This table gives calculated values, not measured ones: the maximum zone-centre phonon frequency without LO shift, lattice parameter a and c-axis lattice thermal conductivity at 300 K of 8 crystals with the wurtzite structure, obtained with PET-MAD-S 1.6 in UPET 0.3.1.

```
crystal  max. phonon at Γ, no LO shift (cm⁻¹)  a (Å)  c-axis lattice thermal conductivity at 300 K (W/(m K))
SiC                                       828   3.08                                                   413.0
AlN                                       734   3.11                                                   268.9
SiGe                                      413   3.91                                                   135.7
ZnS                                       334   3.81                                                    39.4
MgSe                                      296   4.23                                                    25.9
ZnTe                                      180   4.31                                                    25.9
ZnSe                                      208   4.00                                                    19.5
CdSe                                      183   4.34                                                     7.8
```

SiC has the highest maximum zone-centre phonon frequency without LO shift in the table, at 828 cm⁻¹, and ZnTe the lowest, at 180 cm⁻¹. Ranking the crystals by lattice parameter a and by maximum zone-centre phonon frequency without LO shift gives broadly opposite orders, with a larger lattice parameter a usually meaning a lower maximum zone-centre phonon frequency without LO shift.

Counter to this tendency, the maximum zone-centre phonon frequency without LO shift of SiGe (413 cm⁻¹) is higher than that of ZnS (334 cm⁻¹), even though the lattice parameter a of SiGe is larger (3.91 Å vs 3.81 Å). With only one element exchanged down its group, the maximum zone-centre phonon frequency without LO shift drops step by step: ZnS 334 cm⁻¹, ZnSe 208 cm⁻¹, ZnTe 180 cm⁻¹.